Crystals that contain silicon: mean nearest-neighbour distance, minimum direct gap, formation energy and effective electron mass

The mean nearest-neighbour distance, minimum direct gap, formation energy and effective electron mass given here for 8 crystals that contain silicon are computed values. They come from PBE+D3(BJ) calculations carried out with CP2K.

```
crystal,mean nearest-neighbour distance (Å),minimum direct gap (eV),formation energy (eV/atom),electron mass (mₑ)
SiGeO4 (C2),1.69,4.083,-2.1017,0.65
Si4SnC5 (P3m1),1.90,2.658,0.0422,0.40
Si2Ge3SnN8 (Pm),1.81,2.226,-0.2908,0.31
SnSiO4 (P2),1.73,2.098,-1.9303,0.45
ZnSiO3 (Cm),1.75,1.015,-1.9867,0.31
SiGeSn2O8 (Cmm2),1.89,1.005,-1.7692,0.20
SiAsCl (Ima2),2.30,1.000,-0.0617,0.56
CdAg2SiSe4 (I-4),2.43,0.741,-0.3042,0.09
```

The mean nearest-neighbour distance of CdAg2SiSe4 is the largest in this set, at 2.43 Å. At the other end, SiGeO4 has a mean nearest-neighbour distance of 1.69 Å. The mean nearest-neighbour distance generally increases with the formation energy. This holds for most, though not necessarily all, of the crystals. The trend does not hold for Si4SnC5 and CdAg2SiSe4. Si4SnC5 has a higher formation energy than CdAg2SiSe4 (0.0422 eV/atom and -0.3042 eV/atom). Its mean nearest-neighbour distance of 1.90 Å is still smaller than the 2.43 Å of CdAg2SiSe4.